**Point defects in crystals that contain oxygen: maximum atomic spin moment and maximum gap near the Fermi level**

For 12 point defects in crystals that contain oxygen we calculated the maximum atomic spin moment and maximum gap near the Fermi level with r2SCAN, using GPAW 26.7.0. The results are collected in the table below. The crystal structures used in these calculations had previously been relaxed with PBE.

| crystal | crystal structure | defect | max. spin moment of an atom (μB) | max. gap near the Fermi level (eV) |
|---|---|---|---|---|
| HfTiPb2O6 | Pmm2 | 8.33% Cl | 0.70 | 2.37 |
| HfTiO4 | Pmn2_1 | Hf vacancy, cell of 23 atoms | 0.65 | 2.28 |
| LaScNb2O8 | I-4 | Cu interstitial, cell of 25 atoms | 0.46 | 1.64 |
| Si2GeSnO8 | Cmmm | Si vacancy, cell of 23 atoms | 0.42 | 2.70 |
| LiScBi2O7 | C2 | 14.3% N | 0.41 | 2.60 |
| Y2O3 | R-3c | Y vacancy, cell of 29 atoms | 0.36 | 4.30 |
| Li2CuO2 | Immm | 25% F | 0.35 | 0.75 |
| Li2ZrWO6 | R3 | 16.7% N | 0.28 | 1.55 |
| SiO2 | Pna2_1 | Cu interstitial, cell of 25 atoms | 0.24 | 1.34 |
| MgTi2O5 | Cmcm | Mg vacancy, cell of 47 atoms | 0.19 | 2.95 |
| Zn2SiO4 | I-42d | Zn vacancy, cell of 27 atoms | 0.17 | 3.26 |
| Zn4SiSnO8 | F-43m | Zn vacancy, cell of 27 atoms | 0.14 | 1.79 |

Values of the maximum atomic spin moment range from 0.14 μB for the Zn vacancy in Zn4SiSnO8 to 0.70 μB for HfTiPb2O6 with 8.33% Cl. The maximum atomic spin moment gives no useful indication of the maximum gap near the Fermi level for the crystals listed here. Crystals that contain titanium, of which there are 3, show a mean maximum atomic spin moment of 0.51 μB, against 0.31 μB for the rest of the table.